## Sheets that contain selenium compared by mean nearest-neighbour distance and layer spacing

Using PBE+D3(BJ) in GPAW, we obtained the mean nearest-neighbour distance and layer spacing of 8 sheets that contain selenium. The table shows them.

| crystal | form | mean nearest-neighbour distance (Å) | layer spacing (Å) |
|---|---|---|---|
| ScBiTeSe2 | turned 180°, Te over a deeper Se | 2.8252 | 9.811 |
| ScInSe3 | 2 layers | 2.5885 | 9.676 |
| Ga2TeSe | turned 180°, Se over a hollow | 2.5185 | 8.042 |
| TaSe2 | turned 180°, Se over Ta | 2.5971 | 6.366 |
| CuSe | 3 layers | 2.4113 | 6.357 |
| ReSeS | 3 layers | 2.4364 | 6.349 |
| MoSeS | turned 180°, S over a hollow | 2.4460 | 6.254 |
| WSeS | 5 layers | 2.4525 | 6.197 |

ScBiTeSe2 has the largest layer spacing, 9.811 Å. WSeS has the smallest layer spacing, 6.197 Å. Crystals with a larger layer spacing tend to have a larger mean nearest-neighbour distance. Compare CuSe with WSeS. The layer spacing of CuSe is larger, at 6.357 Å against 6.197 Å. But its mean nearest-neighbour distance is smaller, at 2.4113 Å against 2.4525 Å.